## Films with (11-20) faces: electron affinity, ionisation energy and minimum direct gap

Each row gives one of 12 films with (11-20) faces. The columns hold the electron affinity, ionisation energy and minimum direct gap, as calculated with PBEsol+D3(BJ) in GPAW. The geometries used here come from an earlier relaxation with PBEsol.

```
crystal              crystal structure                     film  electron affinity (eV)  ionisation energy (eV)  minimum direct gap (eV)
AlGaO3(11-20)                      R3c                    7.3 Å                     4.8                    7.09                    2.281
ZnSiN2(11-20)                     P3m1                    4.6 Å                     4.5                    5.65                    1.163
Al2PN(11-20)                       R3m                    5.2 Å                     4.5                    5.23                    0.773
MgZn3O4(11-20)                    P3m1                    8.1 Å                     4.3                    5.94                    1.644
In20As3P15N2(11-20)                  –   10 Å, N at the surface                     4.2                    5.05                    0.823
In4AsP3(11-20)                       –  10 Å, As at the surface                     4.1                    5.05                    1.050
GaInP2(11-20)                      R3m                    8.0 Å                     4.1                    5.34                    1.592
In2TeC(11-20)                      R3m                    7.9 Å                     4.1                    4.76                    0.767
In2SbP(11-20)                      R3m                    8.8 Å                     3.8                    4.78                    0.988
In2PN(11-20)                      P3m1                    3.8 Å                     3.5                    5.28                    1.879
ZnS(11-20)                    wurtzite                    7.6 Å                     3.5                    6.21                    2.715
AlGaPN(11-20)                     P3m1                    3.5 Å                     3.2                    5.68                    2.504
```

Of all entries, ZnS(11-20) shows the largest minimum direct gap (2.715 eV). The smallest minimum direct gap belongs to In2TeC(11-20) (0.767 eV). Where the minimum direct gap is larger, the ionisation energy is mostly higher too. Compare In2SbP(11-20) with Al2PN(11-20). The minimum direct gap of In2SbP(11-20) is larger, at 0.988 eV versus 0.773 eV. Its ionisation energy, at 4.78 eV versus 5.23 eV, is lower all the same.